Using LDA in CP2K 2026.2, we obtain the density and mean nearest-neighbour distance of 18 crystals that contain lead. The table below lists the results.

```
crystal            density (g/cm³)  mean nearest-neighbour distance (Å)
HgPbTe2 (P3m1)                 7.2                                 2.86
Hg4Pb4SeS7 (Cm)                7.3                                 2.59
CdPbO3 (R-3c)                  8.8                                 2.06
Pb3SeS2 (P2/m)                 8.3                                 2.92
SnPbO3 (P4mm)                  9.4                                 2.10
Pb4TeSe3 (Pm-3m)               8.8                                 3.05
Pb6As3P (R-3m)                 8.1                                 2.89
MgPbTeSe (R3m)                 6.9                                 2.90
Ge2SnPb5C4 (P3m1)              9.2                                 2.35
Si5PbC6 (Cm)                   5.3                                 1.89
GePbAs2 (R3m)                  6.2                                 2.48
Cs2Pb2IBr5 (Cmmm)              5.1                                 3.08
PbAs (WC type)                10.0                                 3.21
CdPbSe2 (R-3m)                 8.1                                 2.86
HgPbTe2 (P6_3mc)               7.2                                 2.86
SnPbSeS (Pmm2)                 7.1                                 2.82
ZrTiPb2O6 (R3m)                8.3                                 2.03
MgCdPb2N4 (I-4)                8.3                                 2.12
```

- PbAs has the highest density in the table, 10.0 g/cm³, and Cs2Pb2IBr5 has the lowest, 5.1 g/cm³.
- We find no clear connection between the density and the mean nearest-neighbour distance of these crystals.
- The 3 crystals that contain oxygen have a mean density of 8.8 g/cm³, the others a mean of 7.5 g/cm³.

As LDA usually underestimates volumes slightly, the densities it gives are a little high. Not every crystal here is known to exist outside of calculations, and this kind of calculation cannot settle whether it can be made.